Volume per atom, minimum direct gap and density of crystals of space group Pmma that contain oxygen

Listed below are 16 crystals of space group Pmma that contain oxygen with their volume per atom, minimum direct gap and density, as calculated with r2SCAN in VASP.

```
crystal    volume per atom (Å³)  minimum direct gap (eV)  density (g/cm³)
LaTiNO2                   12.31                      1.1            6.279
HfWO5                     12.55                      0.5            8.361
HfTiO4                    12.64                      2.7            6.356
ZrTiO4                    12.91                      2.6            4.353
ZnCdSnO4                  12.92                      1.2            6.618
YHfNO2                    13.48                      1.5            7.723
NaLaZr2O6                 13.56                      4.2            5.392
YZrNO2                    13.95                      1.5            5.385
LaZrNO2                   14.44                      1.7            6.349
SiGeO4                    18.74                      4.8            2.432
HfSnO4                    20.25                      3.7            4.936
TiSiO4                    20.38                      3.8            1.900
Sr2SO                     22.08                      1.8            4.199
SnSiO4                    22.09                      3.1            2.640
ZrSiO4                    23.03                      4.7            2.203
Ba2SO                     26.14                      1.7            5.126
```

No crystal in the table exceeded SiGeO4 in minimum direct gap, which came to 4.8 eV, and none fell below HfWO5, at 0.5 eV. The table showed a tendency for crystals of larger minimum direct gap to have a lower density. Not every crystal followed this tendency. NaLaZr2O6, with a minimum direct gap of 4.2 eV, had a larger minimum direct gap than Sr2SO (1.8 eV), yet its density of 5.392 g/cm³ was higher than the 4.199 g/cm³ of Sr2SO.